Mean nearest-neighbour distance, band gap and lattice parameter c in crystals of space group R-3c

The table lists the mean nearest-neighbour distance, band gap and lattice parameter c of 8 crystals of space group R-3c. All values were calculated with r2SCAN+D3(BJ)-ATM in the unnamed plane-wave code.

```json
[
  {"crystal": "SeO3", "mean nearest-neighbour distance (Å)": 1.81, "band gap (eV)": 1.26, "c (Å)": 12.21},
  {"crystal": "TeO3", "mean nearest-neighbour distance (Å)": 1.92, "band gap (eV)": 2.00, "c (Å)": 13.07},
  {"crystal": "Ga2O3", "mean nearest-neighbour distance (Å)": 1.92, "band gap (eV)": 3.61, "c (Å)": 13.41},
  {"crystal": "LaAlO3", "mean nearest-neighbour distance (Å)": 2.02, "band gap (eV)": 4.38, "c (Å)": 13.08},
  {"crystal": "ZnCO3", "mean nearest-neighbour distance (Å)": 1.45, "band gap (eV)": 4.42, "c (Å)": 14.91},
  {"crystal": "Y2O3", "mean nearest-neighbour distance (Å)": 2.23, "band gap (eV)": 5.06, "c (Å)": 15.02},
  {"crystal": "CaCO3", "mean nearest-neighbour distance (Å)": 1.50, "band gap (eV)": 5.81, "c (Å)": 16.87},
  {"crystal": "MgCO3", "mean nearest-neighbour distance (Å)": 1.45, "band gap (eV)": 5.83, "c (Å)": 14.89}
]
```

- The band gap tends to follow the lattice parameter c. When the lattice parameter c is larger, the band gap is mostly larger.
- Y2O3 and MgCO3 go against this trend. Y2O3 has the larger lattice parameter c of the two, 15.02 Å against 14.89 Å. Yet its band gap is smaller: 5.06 eV against 5.83 eV.
- The mean lattice parameter c is 15.56 Å for the 3 crystals that contain carbon. It is 13.36 Å for the remaining ones.